Computed density of states near the Fermi level and mean nearest-neighbour distance of selected crystals of space group Amm2

This brief collects calculated values of density of states near the Fermi level and mean nearest-neighbour distance for 14 crystals of space group Amm2. All calculations were done with PBEsol in SIESTA.

<table>
<tr><th>crystal</th><th>DOS within 0.2 eV of the Fermi level (states/eV per atom)</th><th>mean nearest-neighbour distance (Å)</th></tr>
<tr><td>TiVSi4</td><td>0.51</td><td>2.474</td></tr>
<tr><td>BaSrTa2O6</td><td>0.24</td><td>2.162</td></tr>
<tr><td>NbW2CN2</td><td>0.31</td><td>2.188</td></tr>
<tr><td>Hf3MoN2</td><td>0.47</td><td>2.135</td></tr>
<tr><td>TaAl2CoNi2</td><td>0.57</td><td>2.495</td></tr>
<tr><td>Cu5AuSn2</td><td>0.26</td><td>2.629</td></tr>
<tr><td>TaNb2WP4</td><td>0.32</td><td>2.488</td></tr>
<tr><td>W2Si3Ge</td><td>0.12</td><td>2.616</td></tr>
<tr><td>AgAu2Sn</td><td>0.29</td><td>2.920</td></tr>
<tr><td>Mg6CuSb</td><td>0.32</td><td>2.879</td></tr>
<tr><td>Au2PbAsP</td><td>0.33</td><td>2.453</td></tr>
<tr><td>TiNbAl4</td><td>0.42</td><td>2.710</td></tr>
<tr><td>In3Cu2Sn</td><td>0.37</td><td>2.834</td></tr>
<tr><td>Mg6AgSb</td><td>0.36</td><td>2.977</td></tr>
</table>

No clear trend links the mean nearest-neighbour distance to the density of states near the Fermi level in the data shown. Compare BaSrTa2O6 (mean nearest-neighbour distance 2.162 Å, density of states near the Fermi level 0.24 states/eV per atom) with Hf3MoN2 (mean nearest-neighbour distance 2.135 Å, density of states near the Fermi level 0.47 states/eV per atom): the first property is nearly equal, the second is not.

Taking only the 3 crystals that contain tungsten, the density of states near the Fermi level averages 0.25 states/eV per atom. The remaining crystals average 0.38 states/eV per atom. The highest density of states near the Fermi level in the table belongs to TaAl2CoNi2, at 0.57 states/eV per atom, and the lowest to W2Si3Ge, at 0.12 states/eV per atom.